Crystals that contain zirconium: computed elastic constant C11, formation energy, Young's modulus and elastic constant C12

For 17 crystals that contain zirconium, the elastic constant C11, formation energy, Young's modulus and elastic constant C12 were calculated with PBEsol using the unnamed code. The values are given below.

| crystal | structure | C11 (GPa) | formation energy (eV/atom) | Young's modulus (GPa) | C12 (GPa) |
|---|---|---|---|---|---|
| ZrHf3N4 | P-6m2 | 539 | -1.8617 | 430.5 | 149 |
| Zr3HfN4 | P-6m2 | 516 | -1.8803 | 410.1 | 148 |
| ZrTi2N3 | I4/mmm | 513 | -1.8639 | 433.6 | 212 |
| ZrTi2NbN4 | P4mm | 505 | -1.6979 | 425.3 | 251 |
| ZrHf2WN4 | P3m1 | 504 | -1.3889 | 360.8 | 186 |
| ZrNb2CN2 | I4/mmm | 494 | -1.1361 | 411.8 | 265 |
| Sc3ZrN4 | Pm-3m | 486 | -2.0886 | 424.5 | 105 |
| ZrHfCO | P4/mmm | 393 | -1.7373 | 339.0 | 233 |
| Zr3GeO8 | I-42m | 391 | -3.0833 | 179.2 | 185 |
| ZrNiGe2 | P4/nmm | 224 | -0.6633 | 197.2 | 85 |
| Zr3Al3NiCu2 | P-62m | 223 | -0.5454 | 193.2 | 84 |
| Zr4PdPt3Ge4 | P-43m | 217 | -0.9819 | 167.2 | 123 |
| ZrZn2 | cubic Laves | 196 | -0.3141 | 151.6 | 79 |
| Zr2RuB | P6_3/mmc | 185 | -0.2319 | 124.7 | 137 |
| Zr4AgAu | P4/mmm | 178 | -0.2802 | 116.5 | 70 |
| ZrTi3Ge2 | I4mm | 176 | -0.7161 | 162.1 | 131 |
| ZrSn3Se8 | R-3m | 56 | -0.5402 | 42.5 | 20 |

In terms of elastic constant C11, ZrHf3N4 comes out on top with 539 GPa, and ZrSn3Se8 at the bottom with 56 GPa. Where a crystal has a higher Young's modulus than another, its elastic constant C11 is in most cases higher as well. A counterexample is given by ZrTi2NbN4 and Zr3HfN4. Although ZrTi2NbN4 has the higher Young's modulus (425.3 GPa against 410.1 GPa), a lower elastic constant C11 is obtained for it (505 GPa against 516 GPa). The 7 crystals that contain nitrogen have a mean elastic constant C11 of 508 GPa. For the remaining crystals it is 224 GPa.